This table covers 6 sheets that contain tin. The effective hole mass, effective electron mass, mean nearest-neighbour distance and in-plane Young's modulus shown for each were computed with PBEsol, and the runs were done in VASP.

| crystal | hole mass (mₑ) | electron mass (mₑ) | mean nearest-neighbour distance (Å) | in-plane Young's modulus (N/m) |
|---|---|---|---|---|
| SnBi2Te4 | 0.190 | 0.10 | 3.080 | 69 |
| SnIBr | 1.067 | 0.28 | 3.040 | 15 |
| SnTe | 0.047 | 0.07 | 2.885 | 51 |
| CdSnSe2 | 0.669 | 0.31 | 2.625 | 28 |
| ZrSnS4 | 0.445 | 0.72 | 2.547 | 60 |
| ZnSnSe2 | 0.769 | 0.28 | 2.514 | 50 |

Crystals with a higher in-plane Young's modulus mostly have a smaller effective hole mass, though the trend is not strict. Compare SnBi2Te4 and SnTe. The in-plane Young's modulus is higher for SnBi2Te4 (69 N/m against 51 N/m), but the effective hole mass of SnBi2Te4 is larger (0.190 mₑ against 0.047 mₑ), contrary to the trend. The in-plane Young's modulus is highest for SnBi2Te4, with 69 N/m, and lowest for SnIBr, with 15 N/m.